## Values of densities of states near the Fermi level for a set of crystals of space group Pmn2_1

For 7 crystals of space group Pmn2_1, the densities of states near the Fermi level were calculated with PBE using VASP 6.6.1. The results are collected in the following table. Before these calculations, each structure was relaxed with LDA. A note on the mass column. No calculation is needed for it. It comes from the chemical formula alone.

```
crystal  DOS within 0.2 eV of the Fermi level (states/eV per atom)  mean atomic mass (u)
VWCN                                                         0.142                 65.20
BaZrGe2                                                      0.592                 93.45
RuWCN                                                        0.399                 77.73
NbWCN                                                        0.129                 75.69
TaWCN                                                        0.092                 97.70
Pt2SiGe                                                      0.228                122.72
HfWCN                                                        0.647                 97.09
```

Which crystal has the highest density of states near the Fermi level? It is HfWCN, at 0.647 states/eV per atom. The lowest belongs to TaWCN, at 0.092 states/eV per atom. Now compare mean atomic mass and density of states near the Fermi level. In this table there is no clear relation between them. A similar mean atomic mass does not mean a similar density of states near the Fermi level. TaWCN and HfWCN show this. The mean atomic mass is 97.70 u against 97.09 u, but the density of states near the Fermi level is 0.092 states/eV per atom against 0.647 states/eV per atom.